Below are the densities of states near the Fermi level of 8 crystals of space group Cm. They were calculated, not measured. The method was LDA, and the program was SIESTA. The calculations used structures relaxed earlier with r2SCAN+D3(BJ). The mean atomic mass was taken from the formula. The calculations do not affect it.

```
crystal,DOS within 0.2 eV of the Fermi level (states/eV per atom),mean atomic mass (u)
NbWTe4,0.53,131
GaSbTeSe2,0.14,95
NbMoSe4,0.62,84
NbW2S6,0.33,73
ZrHfTaS6,0.33,71
NbWS4,0.44,67
NbWMoS6,0.32,63
NbMoS4,0.54,53
```

No crystal in the table exceeds the density of states near the Fermi level of NbMoSe4, which is 0.62 states/eV per atom. None falls below that of GaSbTeSe2, which is 0.14 states/eV per atom. A crystal's density of states near the Fermi level gives no clear hint of its mean atomic mass in this set. Compare NbWTe4 with NbMoS4. Their densities of states near the Fermi level nearly match, 0.53 states/eV per atom against 0.54 states/eV per atom. Their mean atomic masses, 131 u and 53 u, are clearly apart. Taken together, the 3 crystals that contain molybdenum average 0.49 states/eV per atom in density of states near the Fermi level. The remaining crystals average 0.35 states/eV per atom.